## Computed values of minimum direct gaps across crystals of two elements

For 18 crystals of two elements, the minimum direct gaps were calculated with PBE0 using PySCF 2.15.1. The results are collected in the following table. All calculations were performed on structures that had been relaxed beforehand with LDA. The mean atomic mass listed in the table is not a result of the calculations but follows directly from the chemical formula.

| crystal | minimum direct gap (eV) | mean atomic mass (u) |
|---|---|---|
| SiSn (Pmma) | 0.2 | 73 |
| InSb (zinc blende) | 1.0 | 118 |
| InAs (wurtzite) | 1.1 | 95 |
| SiGe7 (P3m1) | 1.3 | 67 |
| SiSn (wurtzite) | 1.5 | 73 |
| HfC (zinc blende) | 1.6 | 95 |
| GaSb (zinc blende) | 1.6 | 96 |
| SiGe3 (P6_3mc) | 1.6 | 61 |
| CdSe (zinc blende) | 2.0 | 96 |
| AlSb (zinc blende) | 3.2 | 74 |
| AlAs (wurtzite) | 3.3 | 51 |
| CaTe (rock salt) | 4.5 | 84 |
| ZnO (rock salt) | 4.9 | 41 |
| CaSe (rock salt) | 5.1 | 60 |
| CaS (rock salt) | 5.5 | 36 |
| SrO (rock salt) | 5.7 | 52 |
| SiC (zinc blende) | 6.5 | 20 |
| CaO (rock salt) | 6.8 | 28 |

There is a general tendency for the mean atomic mass to be lower in crystals with a larger minimum direct gap. The tendency does not hold for GaSb and SiSn (Pmma): with 1.6 eV the minimum direct gap of GaSb is larger than the 0.2 eV of SiSn (Pmma), while the mean atomic mass of GaSb, 96 u, is higher than that of SiSn (Pmma), 73 u. The minimum direct gap decreases monotonically in the series CaO 6.8 eV, CaS 5.5 eV, CaSe 5.1 eV, CaTe 4.5 eV, where only one element varies, down a group of the periodic table.